Included here are 12 films with (001) faces, each with its electron affinity and minimum direct gap. The calculations were carried out in VASP 6.6.1 at the HSEsol level. Structures were taken as relaxed with PBE prior to the calculations reported here.

\begin{tabular}{lrrrr}
\hline
crystal & crystal structure & film & electron affinity (eV) & minimum direct gap (eV) \\
\hline
SrO(001) & – & 13 Å, Sr at the surface & 1.10 & 3.55 \\
Si(001) & diamond & 13.7 Å, H-capped & 3.73 & 1.61 \\
SiO2(001) & P4\_12\_12 & 12.4 Å & 4.01 & 5.40 \\
TiO2(001) & P4\_2/mnm & 8.9 Å & 3.49 & 3.99 \\
HfO2(001) & rutile & 8.1 Å & 1.77 & 4.68 \\
SiGeO4(001) & P2\_1/c & 7.1 Å & 3.67 & 4.87 \\
SnO2(001) & rutile & 6.5 Å & 6.05 & 2.22 \\
MgO(001) & Pm-3n & 3.8 Å & 3.93 & 0.73 \\
ZrTiO4(001) & P2/c & 10.3 Å & 3.50 & 3.78 \\
SnTe(001) & rock salt & 16.0 Å & 3.92 & 0.57 \\
ScInN2(001) & – & 9 Å, In at the surface & 3.31 & 1.50 \\
SiGe(001) & Pnma & 3.4 Å, H-capped & 3.18 & 2.12 \\
\hline
\end{tabular}

The minimum direct gap of a crystal here gives little indication of its electron affinity.